Mean nearest-neighbour distance, in-plane Young's modulus and band gap of single layers

Below are 8 single layers with their mean nearest-neighbour distance, in-plane Young's modulus and band gap. The values come from LDA calculations run in SIESTA 5.4.2.

```json
[
  {"crystal": "BiSbTe2S", "mean nearest-neighbour distance (Å)": 2.9202, "in-plane Young's modulus (N/m)": 58.2, "band gap (eV)": 1.168},
  {"crystal": "TiTe2", "mean nearest-neighbour distance (Å)": 2.7432, "in-plane Young's modulus (N/m)": 44.9, "band gap (eV)": 0.000},
  {"crystal": "HgSnSe2", "mean nearest-neighbour distance (Å)": 2.6768, "in-plane Young's modulus (N/m)": 24.8, "band gap (eV)": 0.454},
  {"crystal": "GaTe", "mean nearest-neighbour distance (Å)": 2.5345, "in-plane Young's modulus (N/m)": 61.6, "band gap (eV)": 1.631},
  {"crystal": "MoSe2", "mean nearest-neighbour distance (Å)": 2.5268, "in-plane Young's modulus (N/m)": 116.3, "band gap (eV)": 1.614},
  {"crystal": "GeSeS", "mean nearest-neighbour distance (Å)": 2.4738, "in-plane Young's modulus (N/m)": 55.0, "band gap (eV)": 0.000},
  {"crystal": "TaS2", "mean nearest-neighbour distance (Å)": 2.4422, "in-plane Young's modulus (N/m)": 110.7, "band gap (eV)": 0.000},
  {"crystal": "AlBN2", "mean nearest-neighbour distance (Å)": 1.5327, "in-plane Young's modulus (N/m)": 156.3, "band gap (eV)": 4.032}
]
```

- At one end of the mean nearest-neighbour distance column stands BiSbTe2S with 2.9202 Å. At the other end stands AlBN2 with 1.5327 Å.
- Crystals with a higher in-plane Young's modulus tend to have a smaller mean nearest-neighbour distance.
- BiSbTe2S and HgSnSe2 go against this. Although BiSbTe2S has the higher in-plane Young's modulus of the two (58.2 N/m and 24.8 N/m), its mean nearest-neighbour distance of 2.9202 Å is larger than the 2.6768 Å of HgSnSe2.